# Computed ionisation energy, electron affinity and band gap of films that contain magnesium

The table holds calculated ionisation energy, electron affinity and band gap. It covers 7 films that contain magnesium. The method is PBEsol, and the program is CP2K. The structures used here come from an earlier relaxation with r2SCAN.

\begin{tabular}{lrrrrr}
\hline
crystal & crystal structure & film & ionisation energy (eV) & electron affinity (eV) & band gap (eV) \\
\hline
MgBi2O6(100) & P4\_2/mnm & 7.3 Å & 7.825 & 7.1 & 0.680 \\
MgCdTe2(11-20) & R3m & 11.4 Å & 5.502 & 3.7 & 1.754 \\
MgZnO2(11-20) & R3m & 6.5 Å & 5.579 & 3.7 & 1.860 \\
MgZn4S5(11-20) & R3m & 5.8 Å & 6.157 & 3.5 & 2.647 \\
MgZnTe2(11-20) & P3m1 & 4.4 Å & 5.877 & 3.0 & 2.896 \\
Li2MgZrO4(100) & I-4m2 & 6.3 Å & 5.261 & 2.3 & 2.929 \\
MgHf2O5(001) & Cmcm & 5.2 Å & 5.482 & 2.2 & 3.280 \\
\hline
\end{tabular}

Crystals with a larger electron affinity mostly have a smaller band gap. The band gap ranges from 0.680 eV for MgBi2O6(100) to 3.280 eV for MgHf2O5(001).